The table below lists the transverse speed of sound, longitudinal speed of sound, elastic constant C13 and elastic constant C12 of 10 crystals that contain carbon, all calculated with SevenNet-0 in SevenNet.

| crystal | structure | transverse speed of sound (km/s) | longitudinal speed of sound (km/s) | C13 (GPa) | C12 (GPa) |
|---|---|---|---|---|---|
| Sc3C2Cl | P-3m1 | 4.22 | 7.435 | 55.5 | 83.76 |
| Sc3C2I | P-3m1 | 3.47 | 6.151 | 45.1 | 75.82 |
| Hf2Nb2C3 | I4/mmm | 3.08 | 5.928 | 128.8 | 119.72 |
| Ti2Mo2SiC3 | P6_3/mmc | 2.95 | 6.871 | 191.2 | 192.75 |
| TaNbC2 | P-6 | 2.82 | 6.326 | 230.1 | 261.05 |
| Hf5CN4 | R-3m | 2.78 | 5.493 | 209.8 | 194.20 |
| RbCaCO3F | P-6m2 | 2.73 | 5.056 | 30.9 | 31.09 |
| Hf2PC | P-3m1 | 2.60 | 4.917 | 129.1 | 100.15 |
| HgSnCO | R3m | 2.17 | 4.370 | 69.0 | 86.32 |
| CaHgC2O6 | R-3 | 1.73 | 4.502 | 58.6 | 91.72 |

Sorting the crystals by transverse speed of sound reveals a general tendency for the longitudinal speed of sound to be higher where the transverse speed of sound is higher. A counterexample is provided by Sc3C2I, whose transverse speed of sound of 3.47 km/s is higher than the 2.95 km/s of Ti2Mo2SiC3, while its longitudinal speed of sound of 6.151 km/s is lower than that of Ti2Mo2SiC3, which is 6.871 km/s.

Calculations of this kind do not show whether all of these crystals can actually be made, and some of them exist only on paper.